The net spin moment per atom and formation energy of crystals that contain silicon

Using VASP at the PBE+U level, the net spin moment per atom and formation energy were worked out for 10 crystals that contain silicon, as the table shows.

<table>
<tr><th>crystal</th><th>structure</th><th>net moment per atom (μB)</th><th>formation energy (eV/atom)</th></tr>
<tr><td>CaGd3Si8</td><td>R32</td><td>1.91</td><td>−0.34</td></tr>
<tr><td>EuCoRh8Si2</td><td>I4_1/amd</td><td>0.40</td><td>−0.34</td></tr>
<tr><td>Gd2Cu4SiGe3</td><td>P4mm</td><td>0.00</td><td>−0.51</td></tr>
<tr><td>EuRh6Si3Ge</td><td>P-6m2</td><td>0.63</td><td>−0.79</td></tr>
<tr><td>Gd4Rh9Si5</td><td>R-3m</td><td>1.59</td><td>−0.99</td></tr>
<tr><td>Mn3NiSiO7</td><td>P6_3</td><td>1.25</td><td>−2.12</td></tr>
<tr><td>CrAgSiO4</td><td>Pnma</td><td>0.43</td><td>−2.16</td></tr>
<tr><td>Fe2Si4Pb3O14</td><td>P321</td><td>0.00</td><td>−2.40</td></tr>
<tr><td>Na2MnSiO4</td><td>Pmn2_1</td><td>0.62</td><td>−2.52</td></tr>
<tr><td>BaEu2SiO5</td><td>I4/mcm</td><td>1.56</td><td>−3.31</td></tr>
</table>

Mn3NiSiO7 and CrAgSiO4 matched closely in formation energy, with −2.12 eV/atom and −2.16 eV/atom, while their net spin moments per atom of 1.25 μB and 0.43 μB were clearly apart. Knowing the formation energy of a crystal here said little about its net spin moment per atom. For the 5 crystals that contain oxygen, the average formation energy was −2.50 eV/atom. The remaining crystals averaged −0.59 eV/atom.